## Crystals of two elements and their elastic constant C11 and Young's modulus

PET-MAD-S 1.6+D3(BJ) calculations performed in UPET provide the elastic constant C11 and Young's modulus of the 11 crystals of two elements collected here.

\begin{tabular}{lrrr}
\hline
crystal & structure & C11 (GPa) & Young's modulus (GPa) \\
\hline
AuCl & P4\_2/ncm & 22 & 11.4 \\
AuBr & P4\_2/ncm & 30 & 21.2 \\
RbN3 & P4/mmm & 31 & 18.1 \\
AuI & P4\_2/ncm & 35 & 17.8 \\
SiSe2 & I-42d & 52 & 47.4 \\
HgTe & wurtzite & 61 & 35.5 \\
Sb2S3 & R-3m & 84 & 51.7 \\
Mg2Ge & antifluorite & 124 & 112.6 \\
Sn3N4 & P6\_3/m & 146 & 83.2 \\
WSe2 & P6\_3/mmc & 186 & 60.5 \\
Ge3N4 & Fd-3m & 390 & 419.6 \\
\hline
\end{tabular}

The Young's modulus ranges from 11.4 GPa for AuCl to 419.6 GPa for Ge3N4. A higher Young's modulus is, for most entries, accompanied by a higher elastic constant C11. AuBr and AuI run counter to this tendency. With 21.2 GPa, AuBr has a higher Young's modulus than AuI with 17.8 GPa, but a lower elastic constant C11: 30 GPa compared with 35 GPa. A further deviation concerns Mg2Ge. Its Young's modulus is higher than that of WSe2 (112.6 GPa against 60.5 GPa), but its elastic constant C11 is nevertheless lower, at 124 GPa compared with 186 GPa for WSe2.